The volume per atom and density of 14 crystals that contain manganese are shown below. They were computed with UPET at the PET-OMat-S level. The mean atomic mass depends only on the formula. The calculations do not affect it.

| crystal | structure | volume per atom (Å³) | density (g/cm³) | mean atomic mass (u) |
|---|---|---|---|---|
| MnCoNi2Pd2Pt2 | Pmmm | 13.64 | 12.697 | 104.28 |
| TaMnC | I-4m2 | 12.36 | 11.099 | 82.63 |
| MnCo2RuGe2 | P-3m1 | 12.67 | 9.158 | 69.86 |
| Mn3Co3Ge2 | Amm2 | 12.00 | 8.422 | 60.86 |
| MnFe2PdB2 | Cmm2 | 9.88 | 8.252 | 49.11 |
| Mn2AlCo4Ge | P4/nmm | 11.65 | 7.934 | 55.65 |
| VMnFe2Co2Si2 | P-4m2 | 11.12 | 7.306 | 48.95 |
| MnCuSb | I-4m2 | 18.97 | 7.012 | 80.08 |
| MnFeP2 | Pmc2_1 | 11.55 | 6.206 | 43.18 |
| MgMnGe | P4/nmm | 16.25 | 5.173 | 50.62 |
| ZrMn2WO8 | Amm2 | 13.93 | 5.096 | 42.74 |
| MnCrTl2Cl6 | P4/mmm | 25.39 | 4.763 | 72.84 |
| MnCrB8 | C2/m | 7.34 | 4.378 | 19.34 |
| MnSiN2 | Pna2_1 | 11.13 | 4.140 | 27.76 |

The density of MnCoNi2Pd2Pt2 is 12.697 g/cm³. This is the highest value in the table. The density of MnSiN2 is the lowest, at 4.140 g/cm³. Crystals with a higher mean atomic mass mostly have a higher density as well. MnCrTl2Cl6 and MnFe2PdB2 are an exception. MnCrTl2Cl6 has the higher mean atomic mass (72.84 u against 49.11 u). Yet its density is lower, at 4.763 g/cm³ against 8.252 g/cm³. Although its atoms are heavier, MnCrTl2Cl6 is less dense than MnFe2PdB2. Its atoms take up more room, 25.39 Å³ per atom against 9.88 Å³. Since density is mean atomic mass over volume per atom, this explains the difference.